Here are 9 crystals of space group P2/c. Their lattice parameter a and lattice parameter b were calculated with CHGNet 0.3.0 in the chgnet package.

| crystal | a (Å) | b (Å) |
|---|---|---|
| NiWO4 | 4.687 | 5.710 |
| NbFeO4 | 4.714 | 5.695 |
| ZnWO4 | 4.739 | 5.797 |
| ZnTeO4 | 4.747 | 5.746 |
| ScNbO4 | 4.842 | 5.800 |
| NbInO4 | 4.931 | 5.877 |
| ZrTiO4 | 5.549 | 5.568 |
| ZrWO4 | 5.699 | 5.698 |
| ZrSnO4 | 5.724 | 5.722 |

Sorting by the lattice parameter a does not sort the lattice parameter b in any clear way.